### Volume per atom and formation energy of crystals that contain manganese: calculated values

The values in the table are the volume per atom and formation energy of 13 crystals that contain manganese, each calculated with PBE+U in VASP.

| crystal | volume per atom (Å³) | formation energy (eV/atom) |
|---|---|---|
| Eu3MnFeC6 (P6_3/m) | 14.05 | -0.028 |
| MnInO2 (Pna2_1) | 15.92 | -1.647 |
| Mn2Sn2O7 (Fd-3m) | 12.22 | -1.784 |
| Mn2CoPO7 (Cm) | 11.66 | -2.030 |
| Tm2Mn3Sb3O14 (C2/m) | 12.28 | -2.481 |
| SrMn2B2O7 (R32) | 15.96 | -2.513 |
| Tb2MnZn2O7 (P-42_1m) | 13.14 | -2.565 |
| CaMnGeO4 (Pnma) | 13.91 | -2.574 |
| Sr3CaMn2O6 (Cm) | 14.99 | -2.647 |
| RbMnPbF7 (Cmcm) | 16.38 | -2.698 |
| Sr3NdMn2O8 (Amm2) | 13.51 | -2.876 |
| Tb2Mn2O7 (Fd-3m) | 11.56 | -2.890 |
| Rb3MnF6 (P-1) | 19.39 | -2.975 |

Across these crystals, the volume per atom and the formation energy appeared to vary independently. The volume per atom hardly separated Eu3MnFeC6 from CaMnGeO4 (14.05 Å³ against 13.91 Å³). The formation energy did, at -0.028 eV/atom against -2.574 eV/atom.